## Calculated density of states near the Fermi level, outward shift of the neighbours and maximum shift of a host atom of point defects in crystals that contain tungsten

In this example, 11 point defects in crystals that contain tungsten are compared. Their density of states near the Fermi level, outward shift of the neighbours and maximum shift of a host atom were calculated with rev-vdW-DF2, using Quantum ESPRESSO.

| crystal | crystal structure | defect | DOS within 0.4 eV of the Fermi level (states/eV per atom) | mean outward shift of neighbours (Å) | max. shift of a host atom (Å) |
|---|---|---|---|---|---|
| NbWTe2Se2 | P3m1 | Se vacancy (next to 3 Nb), cell of 23 atoms | 0.304 | 0.229 | 0.36 |
| NbW2MoSe8 | P-6m2 | Se-on-W antisite, cell of 36 atoms | 0.321 | 0.142 | 0.21 |
| PtWTeS3 | P3m1 | S-on-Pt antisite, cell of 24 atoms | 0.380 | 0.056 | 0.07 |
| TaWMo2S8 | P3m1 | S vacancy (site 2 of 8), cell of 35 atoms | 0.223 | 0.045 | 0.05 |
| TaWS4 | P-6m2 | W vacancy, cell of 23 atoms | 0.649 | 0.044 | 0.09 |
| NbW2MoS8 | P3m1 | S vacancy (site 5 of 8), cell of 35 atoms | 0.255 | 0.009 | 0.10 |
| NbW3SeS7 | P3m1 | W vacancy (site 1 of 3), cell of 35 atoms | 0.376 | -0.012 | 0.13 |
| TiWTe2Se2 | P-6m2 | W-on-Ti antisite, cell of 24 atoms | 0.488 | -0.016 | 0.08 |
| TiWSe4 | P-6m2 | Se vacancy (next to 3 W), cell of 23 atoms | 0.391 | -0.063 | 0.08 |
| NbW3Se7S | P3m1 | Se vacancy (site 6 of 7), cell of 35 atoms | 0.236 | -0.065 | 0.08 |
| TaWSe4 | P-6m2 | W-on-Se antisite (next to 3 W), cell of 24 atoms | 0.519 | -0.186 | 0.20 |

A clear link between maximum shift of a host atom and outward shift of the neighbours is not apparent in this set of crystals. The smallest maximum shift of a host atom in this set, 0.05 Å, belongs to the S vacancy in TaWMo2S8, and the largest maximum shift of a host atom, 0.36 Å, belongs to the Se vacancy in NbWTe2Se2. The 6 crystals that contain sulfur have a mean maximum shift of a host atom of 0.09 Å. For the others, a mean of 0.19 Å is found.